### Shear modulus, minimum optical phonon frequency and maximum zone-centre phonon frequency without LO shift in crystals of three elements, computed values

The table lists shear modulus, minimum optical phonon frequency and maximum zone-centre phonon frequency without LO shift for 7 crystals of three elements, all calculated at the PET-MAD-S 1.6 level with UPET.

| crystal | structure | shear modulus (GPa) | min. optical phonon at Γ (cm⁻¹) | max. phonon at Γ, no LO shift (cm⁻¹) |
|---|---|---|---|---|
| SrCdF4 | R-3m | 31 | 85.31 | 339.2 |
| KAgBr2 | P-3m1 | 9 | 55.38 | 153.3 |
| Cd5PbTe6 | C2/m | 22 | 19.15 | 123.4 |
| Ti2AlCu | I4/mmm | 55 | 157.15 | 374.9 |
| Si10Ge5C | P1 | 58 | 88.15 | 634.8 |
| In4N3F3 | C2 | 50 | 101.66 | 655.2 |
| TiMoN2 | C2/m | 163 | -214.87 | 555.0 |

Of all entries, In4N3F3 has the highest maximum zone-centre phonon frequency without LO shift (655.2 cm⁻¹) and Cd5PbTe6 the lowest (123.4 cm⁻¹). Sorting by maximum zone-centre phonon frequency without LO shift puts the crystals roughly, but not strictly, in order of rising shear modulus. Not every pair fits. In4N3F3 has 655.2 cm⁻¹ for the maximum zone-centre phonon frequency without LO shift and TiMoN2 has 555.0 cm⁻¹, but the shear modulus of In4N3F3 (50 GPa) is lower than that of TiMoN2 (163 GPa).

Reading the phonon frequencies, a minus sign marks an imaginary mode, and an imaginary mode means the structure is unstable in this form.